**Table of outward shift of the neighbours and maximum shift of a host atom for aluminium vacancies**

So far I have finished 6 aluminium vacancies. The table shows their outward shift of the neighbours and maximum shift of a host atom, all calculated with MEAM in LAMMPS 22 Jul 2025.

| crystal | crystal structure | defect | mean outward shift of neighbours (Å) | max. shift of a host atom (Å) |
|---|---|---|---|---|
| Al3Pt2 | P-3m1 | Al vacancy (11-fold site), −0.8% biaxial strain in the (0001) plane, cell of 44 atoms | 0.0 | 0.4 |
| TiAl3 | C2/m | Al vacancy (next to 12 Al), cell of 23 atoms | 0.0 | 0.0 |
| Al5Ni2 | C2/m | Al vacancy (next to 10 Al and 2 Ni), cell of 27 atoms | 0.0 | 0.0 |
| AlN | wurtzite | Al vacancy, +2.4% biaxial strain in the (0001) plane, cell of 47 atoms | 0.3 | 0.3 |
| Al | hcp | Al vacancy, cell of 47 atoms | 0.0 | 0.0 |
| Al2Pt | antifluorite | Al vacancy, cell of 47 atoms | -0.2 | 0.2 |

In this table, the outward shift of the neighbours and the maximum shift of a host atom show no clear connection.